Table of formation energy, Fermi velocity and minimum optical phonon frequency for crystals of two elements

Calculated formation energy, Fermi velocity and minimum optical phonon frequency are given here for 9 crystals of two elements. The method is PBE+D3(BJ), and the program is CP2K 2026.2. Mean atomic masses come from the chemical formula alone.

\begin{tabular}{lrrrrr}
\hline
crystal & structure & formation energy (eV/atom) & mean Fermi velocity (×10⁵ m/s) & min. optical phonon at Γ (cm⁻¹) & mean atomic mass (u) \\
\hline
Al3Cu & I4/mmm & -0.031 & 12.8 & 54.5 & 36.12 \\
SrSi2 & P6/mmm & -0.308 & 6.1 & -87.7 & 47.93 \\
Al3In & I4/mmm & 0.169 & 14.3 & 127.8 & 48.94 \\
Al3Sn & I4/mmm & 0.185 & 13.5 & 99.9 & 49.91 \\
Ge3Pb & P3m1 & 0.215 & 4.4 & 30.4 & 106.27 \\
InSn & NiAs type & 0.075 & 10.3 & 73.2 & 116.76 \\
SrAu2 & P6/mmm & -0.655 & 8.2 & 51.6 & 160.52 \\
InBi & P4/nmm & -0.012 & 6.6 & 51.4 & 161.90 \\
InPb2 & I4/mmm & 0.020 & 12.3 & 65.2 & 176.41 \\
\hline
\end{tabular}

In most pairs of crystals, the one with the higher Fermi velocity also has the higher minimum optical phonon frequency. Compare Al3Cu with InSn. The Fermi velocity of Al3Cu is higher: 12.8 ×10⁵ m/s against 10.3 ×10⁵ m/s. The minimum optical phonon frequency of Al3Cu is lower: 54.5 cm⁻¹ against 73.2 cm⁻¹.

The minimum optical phonon frequency ranges from -87.7 cm⁻¹ for SrSi2 to 127.8 cm⁻¹ for Al3In. In the table, 3 crystals contain aluminium. Their mean minimum optical phonon frequency is 94.1 cm⁻¹, against 30.7 cm⁻¹ for the rest. Negative entries in the table denote imaginary phonon frequencies. Such a frequency shows that the structure is unstable in the form given.